**The band gaps of crystals of space group Pm that contain nitrogen**

Calculations with PBE in FLEUR MaX-R8.1 give the band gaps of the 11 crystals of space group Pm that contain nitrogen listed in the table below. Unlike the other columns, the mean atomic mass is not calculated but follows from the formula alone.

```
crystal,mean atomic mass (u),band gap (eV)
GaIn3As3N,81.6,0.00
Ta2NbCN2,82.5,0.00
Hf4Ti2C3N3,74.0,0.00
Ga2In2AsN3,60.8,0.00
GaIn3N4,58.8,0.00
Y4Sc2AlInN8,43.7,0.64
Ga3InN4,47.5,0.84
Sc3GaN4,32.6,1.18
Al2GaInN4,36.8,1.59
GaAlN2,31.2,2.79
GaAl3N4,25.8,3.37
```

Taking the 4 crystals that contain aluminium on their own, we find a mean band gap of 2.10 eV. For the remaining crystals the mean is 0.29 eV. A larger band gap mostly goes together with a lower mean atomic mass in this table, although some crystals depart from this. Compare Ga3InN4 with Y4Sc2AlInN8. The band gap is 0.84 eV for Ga3InN4 and 0.64 eV for Y4Sc2AlInN8, so that of Ga3InN4 is larger. Even so, the mean atomic mass of Ga3InN4, 47.5 u, is higher than that of Y4Sc2AlInN8, 43.7 u.